For 14 crystals of space group Fmm2, the density of states near the Fermi level, formation energy and net spin moment per atom given below were computed with GPAW at the PBEsol level.

```
crystal      DOS within 0.2 eV of the Fermi level (states/eV per atom)  formation energy (eV/atom)  net moment per atom (μB)
CoNi3B2                                                          0.719                      −0.319                     0.123
MnFe3B2                                                          0.991                      −0.366                     0.892
Fe3CoB2                                                          0.721                      −0.355                     0.985
Fe3PtB2                                                          0.595                      −0.239                     1.050
Co7Pt                                                            0.829                      −0.017                     1.464
Tl2OsBr3Cl3                                                      0.495                      −0.681                     0.222
Rb2OsBr3Cl3                                                      0.570                      −1.154                     0.222
Fe3PdB2                                                          0.597                      −0.194                     1.047
Li2VSe2                                                          0.532                      −0.721                     0.599
Cs2OsBr3Cl3                                                      0.639                      −1.195                     0.222
Co5Cu3                                                           0.946                       0.147                     1.018
Na2OsBr3Cl3                                                      0.513                      −0.951                     0.222
K2OsBr3Cl3                                                       0.527                      −1.124                     0.222
FeCoPt2B2                                                        0.711                      −0.053                     0.588
```

The largest net spin moment per atom in the table, 1.464 μB, belongs to Co7Pt, and the smallest, 0.123 μB, to CoNi3B2. Crystals with a higher formation energy tend to have a larger net spin moment per atom. One departure from the trend concerns CoNi3B2 and Li2VSe2: the formation energy of CoNi3B2 is higher (−0.319 eV/atom versus −0.721 eV/atom), yet its net spin moment per atom (0.123 μB) is smaller than that of Li2VSe2 (0.599 μB). The mean net spin moment per atom is 0.222 μB for the 5 crystals that contain osmium and 0.863 μB for all others.